# Calculated values of formation energy and effective hole mass for crystals of space group P2/c

The table lists 7 crystals of space group P2/c together with their formation energy and effective hole mass, calculated with PBEsol in Quantum ESPRESSO.

| crystal | formation energy (eV/atom) | hole mass (mₑ) |
|---|---|---|
| MgNb2O6 | -2.73 | 3.1 |
| TaInO4 | -2.44 | 2.0 |
| HfSnO4 | -2.66 | 1.9 |
| YTaO4 | -3.36 | 1.9 |
| YNbO4 | -3.28 | 1.7 |
| ZrTiO4 | -3.31 | 1.5 |
| YScAlN3 | -1.60 | 0.4 |

With respect to the formation energy, the extremes are YScAlN3 at -1.60 eV/atom and YTaO4 at -3.36 eV/atom. For the crystals in the table, the formation energy does not follow the effective hole mass in any evident way.